### Results for crystals of three elements: band gap, density and minimum optical phonon frequency

In this table you will find 12 crystals of three elements. I computed their band gap, density and minimum optical phonon frequency with PBE+D3(BJ), running SIESTA. The mean atomic mass in the table is not a result of the calculations. It follows directly from the formula.

```
crystal    structure  mean atomic mass (u)  band gap (eV)  density (g/cm³)  min. optical phonon at Γ (cm⁻¹)
MgGeN2          R-3m                 31.24          2.119              5.4                           223.89
Mg3SnO4         Cmmm                 31.95          0.630              4.6                           104.28
Al3InP4        P-43m                 39.96          1.735              3.1                            90.49
CdSnO3           R32                 55.82          0.230              7.0                            87.78
BaLiP          P-62m                 58.41          0.718              3.9                            77.06
CdZnS2         P-4m2                 60.48          1.610              4.5                            49.64
MgCu2Se2       P-4m2                 61.87          0.000              5.3                            37.51
Mg3Ag2Se4      P-43m                 67.17          0.955              4.4                            31.70
In2AsN        Pmn2_1                 79.64          0.000              6.1                            34.41
CaMg2Bi2       P-3m1                101.33          0.611              5.7                            61.29
GaInSb2          R3m                107.02          0.000              5.5                            34.45
CsHgSb      P6_3/mmc                151.75          0.000              6.5                            22.41
```

If we sort the table by minimum optical phonon frequency, CsHgSb comes at one end with 22.41 cm⁻¹ and MgGeN2 at the other with 223.89 cm⁻¹. On the whole, crystals with a higher mean atomic mass have a lower minimum optical phonon frequency, though the rule is not strict. Not every pair fits. For CaMg2Bi2 and MgCu2Se2 the mean atomic mass is 101.33 u and 61.87 u, the minimum optical phonon frequency 61.29 cm⁻¹ and 37.51 cm⁻¹, so CaMg2Bi2 has the higher minimum optical phonon frequency in spite of its higher mean atomic mass. With PBE+D3(BJ), calculated band gaps tend to come out smaller than measured ones.